The table below lists the work function and density of states near the Fermi level of 16 films with (100) faces, calculated with PBE in CP2K. Before these calculations, the structures had been relaxed with a different method, PBEsol.

<table>
<tr><th>crystal</th><th>crystal structure</th><th>film</th><th>work function (eV)</th><th>DOS within 0.2 eV of the Fermi level (states/eV per atom)</th></tr>
<tr><td>Ti2N(100)</td><td>rutile</td><td>7.4 Å</td><td>2.998</td><td>1.16</td></tr>
<tr><td>Ca2Pd2Ge(100)</td><td>Fdd2</td><td>4.9 Å</td><td>3.395</td><td>0.85</td></tr>
<tr><td>TiTaSi2(100)</td><td>Immm</td><td>3.5 Å</td><td>3.764</td><td>0.88</td></tr>
<tr><td>NbW(100)</td><td>Cmmm</td><td>6.4 Å</td><td>3.798</td><td>1.81</td></tr>
<tr><td>TaNbN(100)</td><td>P4/nmm</td><td>4.7 Å</td><td>3.842</td><td>0.78</td></tr>
<tr><td>CaNi2P2(100)</td><td>I4/mmm</td><td>7.7 Å</td><td>3.935</td><td>0.50</td></tr>
<tr><td>Hf3Ge2(100)</td><td>P4/mbm</td><td>14.2 Å</td><td>3.954</td><td>0.74</td></tr>
<tr><td>TaNbC2(100)</td><td>C2/m</td><td>6.3 Å</td><td>4.125</td><td>0.42</td></tr>
<tr><td>AlNi3Si2(100)</td><td>–</td><td>8 Å, Al at the surface</td><td>4.223</td><td>0.55</td></tr>
<tr><td>ZrTiSi2Ge2(100)</td><td>C2</td><td>4.4 Å</td><td>4.268</td><td>0.58</td></tr>
<tr><td>CaZnNiP2(100)</td><td>I-4m2</td><td>3.9 Å</td><td>4.346</td><td>0.70</td></tr>
<tr><td>TiTaSi2Ge2(100)</td><td>C2</td><td>6.4 Å</td><td>4.402</td><td>0.53</td></tr>
<tr><td>CoPdGe2(100)</td><td>Pmn2_1</td><td>6.8 Å</td><td>4.432</td><td>0.58</td></tr>
<tr><td>WSiGe(100)</td><td>C2/m</td><td>8.3 Å</td><td>4.597</td><td>0.52</td></tr>
<tr><td>TiNiSi(100)</td><td>Pnma</td><td>9.1 Å</td><td>4.765</td><td>0.65</td></tr>
<tr><td>RuB2(100)</td><td>Pmmn</td><td>8.5 Å</td><td>5.082</td><td>0.29</td></tr>
</table>

Start with the extremes: the density of states near the Fermi level is highest for NbW(100), at 1.81 states/eV per atom, and lowest for RuB2(100), at 0.29 states/eV per atom. Compare the density of states near the Fermi level and work function columns: a higher density of states near the Fermi level tends to go with a smaller work function. An exception is TiNiSi(100): its density of states near the Fermi level is higher than that of TaNbC2(100) (0.65 states/eV per atom against 0.42 states/eV per atom), yet its work function is larger (4.765 eV against 4.125 eV). Take the 3 crystals that contain niobium. Their mean density of states near the Fermi level is 1.00 states/eV per atom, against 0.66 states/eV per atom for the others.